Using GPAW, we computed the density and formation energy of 10 crystals of four elements at the r2SCAN level. The results are listed in the table.

\begin{tabular}{lrr}
\hline
crystal & density (g/cm³) & formation energy (eV/atom) \\
\hline
ZrTaInC (P-6m2) & 9.917 & -0.69 \\
La2HfPbO6 (P4/mmm) & 8.207 & -2.59 \\
Ge4Sn3Te6Se (Cm) & 6.035 & -0.14 \\
Rb2NbVO6 (Fm-3m) & 5.548 & -2.41 \\
MgSnPbS3 (P3m1) & 5.378 & -0.87 \\
MgZn2CdO4 (Pm) & 5.366 & -1.80 \\
AlIn2As2N (I-4m2) & 5.348 & -0.23 \\
Si3GeSnC3 (Pm) & 4.598 & 0.29 \\
Mg3Zn3Se4O2 (R32) & 4.359 & -1.08 \\
Al6As3P2N (P31m) & 3.283 & -0.71 \\
\hline
\end{tabular}

The formation energy and the density vary largely independently of one another in the present data. The highest density in the table belongs to ZrTaInC (9.917 g/cm³) and the lowest density to Al6As3P2N (3.283 g/cm³). It should be kept in mind that such calculations do not establish whether every one of these crystals can be synthesised, and several exist only on paper.